For 12 crystals that contain strontium, the minimum direct gaps were obtained from HSE06 calculations in VASP and are collected in the following table. The crystal structures had been relaxed beforehand with PBE. The mean atomic mass is included for reference and is derived from the chemical formula rather than from the calculations.

| crystal | structure | mean atomic mass (u) | minimum direct gap (eV) |
|---|---|---|---|
| Sr4ScNbSe8 | C2/m | 80.0 | 0.5 |
| Sr2ScNbO6 | P4/mmm | 40.9 | 2.1 |
| SrZr2PbO6 | Pmm2 | 57.3 | 4.9 |
| SrBiBrO2 | Cmcm | 81.7 | 4.4 |
| Sr2SnPbO6 | Fm-3m | 59.7 | 1.1 |
| BaSrF4 | P4/mmm | 50.2 | 8.6 |
| SrTi2PbO6 | Fm-3m | 48.7 | 3.2 |
| SrTi2PbO6 | Amm2 | 48.7 | 3.9 |
| Sr2ZrHfO6 | P4/mmm | 54.1 | 5.1 |
| SrTi2PbO6 | P4/mmm | 48.7 | 3.3 |
| BaSrHf2S6 | P-6m2 | 77.4 | 0.8 |
| SrIF | P4/nmm | 77.8 | 5.4 |

Within this set, the minimum direct gap and the mean atomic mass appear to be unrelated. The minimum direct gap ranges from 0.5 eV for Sr4ScNbSe8 to 8.6 eV for BaSrF4.